Using VASP 6.6.1 with PBEsol, I obtained Poisson's ratio, mean nearest-neighbour distance and linear thermal expansion coefficient at 300 K for 9 crystals that contain iridium. These are listed in the table.

```
crystal,structure,Poisson's ratio,mean nearest-neighbour distance (Å),linear thermal expansion at 300 K (×10⁻⁶/K)
IrMo,Pmma,0.262,2.702,6
ZrIrSi3,I4mm,0.397,2.431,13
ScIr,CsCl type,0.363,2.764,7
TiAlIrRu,F-43m,0.258,2.614,6
IrRu,P4/mmm,0.229,2.684,6
V3Ir,Pm-3n,0.284,2.435,6
PdIr,P4/mmm,0.304,2.715,8
NbCo2Ir,P4/mmm,0.266,2.609,7
HfIr3,Cu3Au type,0.268,2.772,6
```

On the whole, a higher Poisson's ratio goes with a larger linear thermal expansion coefficient at 300 K in this table. This does not hold for V3Ir and NbCo2Ir. Although V3Ir has the higher Poisson's ratio (0.284 against 0.266), its linear thermal expansion coefficient at 300 K of 6 ×10⁻⁶/K is smaller than that of NbCo2Ir, 7 ×10⁻⁶/K. Of all the crystals, ZrIrSi3 has the highest Poisson's ratio, at 0.397, and IrRu has the lowest, at 0.229.